The table below lists the volume per atom and elastic constant C13 of 13 crystals of four elements. All values were calculated with PET-MAD-S 1.6 in UPET 0.3.1.

| crystal | volume per atom (Å³) | C13 (GPa) |
|---|---|---|
| TiTa2NbC4 (R3m) | 10.9 | 167.0 |
| HfTi3CN3 (R3m) | 10.3 | 153.9 |
| ZrTaNb2N4 (P-6m2) | 11.0 | 89.5 |
| Cd2WGeO6 (R3) | 12.8 | 80.8 |
| InCuAg2Au (R3m) | 17.5 | 79.8 |
| Ti2CuAuSi4 (P-4m2) | 14.4 | 72.2 |
| AlGaAg2S4 (I-4) | 21.4 | 53.8 |
| In7Sb2As4P (R3m) | 29.8 | 30.9 |
| GaIn5SbN5 (P3m1) | 17.5 | 27.9 |
| MgCdTeSe (P3m1) | 31.1 | 27.6 |
| K2ZrWSe6 (P4/mmm) | 26.9 | 27.5 |
| Ga4InBi3P2 (R3m) | 28.3 | 26.1 |
| RbInPbP2 (P-4m2) | 36.6 | 10.3 |

Of all crystals in the table, RbInPbP2 has the largest volume per atom, at 36.6 Å³. The smallest volume per atom belongs to HfTi3CN3, at 10.3 Å³. Crystals with a larger volume per atom tend to have a lower elastic constant C13. In7Sb2As4P and K2ZrWSe6 form an exception. The volume per atom of In7Sb2As4P (29.8 Å³) is larger than that of K2ZrWSe6 (26.9 Å³). Even so, the elastic constant C13 of In7Sb2As4P (30.9 GPa) is higher than that of K2ZrWSe6 (27.5 GPa).